## Formation energy and minimum direct gap across crystals of three elements

Calculated values of the formation energy and minimum direct gap are reported here for 7 crystals of three elements. All calculations used PBE as implemented in GPAW.

```
crystal   structure  formation energy (eV/atom)  minimum direct gap (eV)
CaSeO4       I4_1/a                      -1.605                     3.39
Na4I3Cl       Pm-3m                      -1.466                     3.81
Si6GeSn         R3m                       0.077                     0.26
Mg5Zn2O7       C2/m                      -2.287                     2.80
Si5SnC6          Pm                      -0.006                     1.19
Mg2TeS         R-3m                      -1.051                     0.98
MnCdSe2       I-42d                      -0.527                     1.21
```

- Among the crystals listed, Si6GeSn has the highest formation energy (0.077 eV/atom) and Mg5Zn2O7 the lowest (-2.287 eV/atom).
- Crystals with a larger minimum direct gap tend to have a lower formation energy.
- Na4I3Cl and Mg5Zn2O7 run against this tendency. The minimum direct gap of Na4I3Cl is larger (3.81 eV against 2.80 eV), yet its formation energy is higher (-1.466 eV/atom against -2.287 eV/atom).